Mean nearest-neighbour distance, formation energy and density of crystals that contain gallium

This table lists the mean nearest-neighbour distance, formation energy and density of 10 crystals that contain gallium, which I calculated with PBE in GPAW. The mean atomic mass follows from the chemical formula alone, so it is not a computed result.

| crystal | structure | mean nearest-neighbour distance (Å) | formation energy (eV/atom) | density (g/cm³) | mean atomic mass (u) |
|---|---|---|---|---|---|
| AlGaIn2Se4S2 | P1 | 2.512 | -0.5630 | 5.1 | 70.6 |
| Al5Ga3Au4 | P-43m | 2.629 | -0.3586 | 8.3 | 94.3 |
| AlGaSbAs | I2_12_12_1 | 2.547 | -0.2777 | 4.6 | 73.3 |
| Al3Ga3Fe2 | P2/m | 2.381 | -0.2759 | 5.2 | 50.2 |
| Ga2TeS | R-3m | 2.757 | -0.2708 | 5.6 | 74.8 |
| Ga4Sb2AsP | Pm | 2.500 | -0.2426 | 5.0 | 78.5 |
| Al2Ga2Cu7 | P-6m2 | 2.445 | -0.1243 | 7.0 | 58.0 |
| GaSb | Pa-3 | 2.672 | -0.0687 | 5.8 | 95.7 |
| Ga2TeS | P4/mmm | 2.933 | -0.0376 | 5.5 | 74.8 |
| GaHg3 | P6_3/mmc | 3.169 | 0.0474 | 11.2 | 167.9 |

I see a tendency for crystals with a higher mean atomic mass to have a larger mean nearest-neighbour distance too, with some exceptions. Al5Ga3Au4 has a higher mean atomic mass than Ga2TeS (P4/mmm) (94.3 u against 74.8 u), yet its mean nearest-neighbour distance is smaller (2.629 Å against 2.933 Å). In this table GaHg3 reaches the largest mean nearest-neighbour distance, 3.169 Å, while Al3Ga3Fe2 has the smallest mean nearest-neighbour distance, 2.381 Å.